Computed effective hole mass and band gap across crystals that contain indium

Calculations with rSCAN in VASP 6.6.1 gave the effective hole mass and band gap shown here. The set covers 7 crystals that contain indium. The input structures had been relaxed with PBE+D3(BJ) first.

```
crystal	hole mass (mₑ)	band gap (eV)
InS (C2/m)	0.325	1.1
In2SeS (P-3m1)	0.259	1.0
InSe (C2/m)	0.288	0.9
GaInSe2 (P6_3mc)	0.216	0.8
In4Se3S (P3m1)	0.206	0.8
InSe (P-6m2)	0.185	0.7
InTe (C2/m)	0.188	0.4
```

Top of the range in effective hole mass: InS, 0.325 mₑ. Bottom: InSe (P-6m2), 0.185 mₑ. A larger band gap usually goes with a larger effective hole mass in this table. In2SeS goes against this. Its band gap is larger than that of InSe (C2/m) (1.0 eV against 0.9 eV). Yet its effective hole mass is smaller (0.259 mₑ against 0.288 mₑ). InS 0.325 mₑ, InSe (C2/m) 0.288 mₑ, InTe 0.188 mₑ. Here one element moves down its group, and the effective hole mass falls each time.